Computed maximum atomic spin moment and maximum atomic orbital moment across point defects in crystals that contain zirconium

Here we compare maximum atomic spin moment and maximum atomic orbital moment for 7 point defects in crystals that contain zirconium. The values come from calculations with PBEsol+SOC, run in VASP. Each crystal structure was first relaxed with r2SCAN, then used in these calculations.

```
crystal	crystal structure	defect	max. spin moment of an atom (μB)	max. orbital moment of an atom (μB)
ZrP2S6	P4_2/m	Pb-doped, cell of 36 atoms	0.254	0.00
ZrO2	P4_2/nmc	W-doped, cell of 24 atoms	1.444	0.23
Ba2ZrO4	I4/mmm	V-doped, cell of 35 atoms	0.896	0.03
ZrSiO4	I4_1/amd	Ta-doped, cell of 48 atoms	0.678	0.22
ZrGeO4	I4_1/a	Ta-doped, cell of 24 atoms	0.650	0.19
Zr3TiO8	I-42m	Zr vacancy (8-fold site), cell of 23 atoms	0.543	0.00
BaZrO3	cubic perovskite	As-doped, cell of 40 atoms	0.309	0.00
```

In most cases, the maximum atomic orbital moment is larger when the maximum atomic spin moment is larger. This is a tendency, not a law. One exception is V-doped Ba2ZrO4 compared with Ta-doped ZrSiO4. The maximum atomic spin moment of V-doped Ba2ZrO4 is larger (0.896 μB against 0.678 μB). Its maximum atomic orbital moment, 0.03 μB, is still smaller than the 0.22 μB of Ta-doped ZrSiO4.